This table contains 15 crystals of space group P2_1/c. Their mean nearest-neighbour distance, density and formation energy were computed with SevenNet-0 in SevenNet 0.13.0.

| crystal | mean nearest-neighbour distance (Å) | density (g/cm³) | formation energy (eV/atom) |
|---|---|---|---|
| Na2CuC2O6 | 1.551 | 2.8 | -1.493 |
| Li2SO4 | 1.624 | 2.1 | -1.939 |
| Mg3P2O8 | 1.656 | 2.6 | -2.672 |
| Mg3As2O8 | 1.786 | 3.2 | -2.060 |
| ZnGeN2 | 1.907 | 5.6 | -0.173 |
| TiGeO4 | 1.919 | 5.0 | -2.320 |
| Li3CuF6 | 1.938 | 3.3 | -2.293 |
| CuF2 | 1.940 | 4.7 | -1.469 |
| ZrTiO4 | 1.989 | 4.7 | -3.178 |
| LaTaO4 | 2.033 | 7.6 | -3.297 |
| Al9Co2 | 2.438 | 3.6 | -0.357 |
| IrAs2 | 2.477 | 10.5 | -0.472 |
| Al9Ir2 | 2.545 | 5.8 | -0.531 |
| Rb2SrSnBr6 | 3.117 | 3.6 | -1.721 |
| Rb2SrPbBr6 | 3.140 | 3.9 | -1.766 |

With -0.173 eV/atom, the formation energy of ZnGeN2 is the highest in the table. That of LaTaO4, -3.297 eV/atom, is the lowest. The mean nearest-neighbour distance shows no clear dependence on the formation energy among these crystals. A mean formation energy of -2.423 eV/atom is found for the 7 crystals that contain oxygen. The others average -1.098 eV/atom.